### Table of volume per atom, linear thermal expansion coefficient at 300 K and entropy at 298 K for crystals of three elements

For 7 crystals of three elements, the table gives the volume per atom, linear thermal expansion coefficient at 300 K and entropy at 298 K as calculated with PBEsol in Quantum ESPRESSO.

| crystal | volume per atom (Å³) | linear thermal expansion at 300 K (×10⁻⁶/K) | entropy at 298 K (J/(K·mol of atoms)) |
|---|---|---|---|
| Pb4SeS3 (Pm-3m) | 26.41 | 23.2 | 46.97 |
| Li2AgSn (F-43m) | 16.90 | 21.2 | 32.51 |
| Al2SbP (R-3m) | 19.30 | 14.0 | 32.49 |
| SrCaS2 (P4/mmm) | 24.58 | 14.1 | 31.46 |
| Sc2AsP (P4/mmm) | 18.95 | 9.9 | 26.07 |
| Hf3SiO8 (Immm) | 11.14 | 4.5 | 18.04 |
| HfTiC2 (P4/mmm) | 11.18 | 6.0 | 16.31 |

Where the linear thermal expansion coefficient at 300 K is larger, the volume per atom tends to be larger too. Compare Li2AgSn and Al2SbP. The linear thermal expansion coefficient at 300 K of Li2AgSn is larger, 21.2 ×10⁻⁶/K against 14.0 ×10⁻⁶/K, but its volume per atom is smaller: 16.90 Å³ against 19.30 Å³. Pb4SeS3 has the largest volume per atom in the table, 26.41 Å³, and Hf3SiO8 has the smallest volume per atom, 11.14 Å³.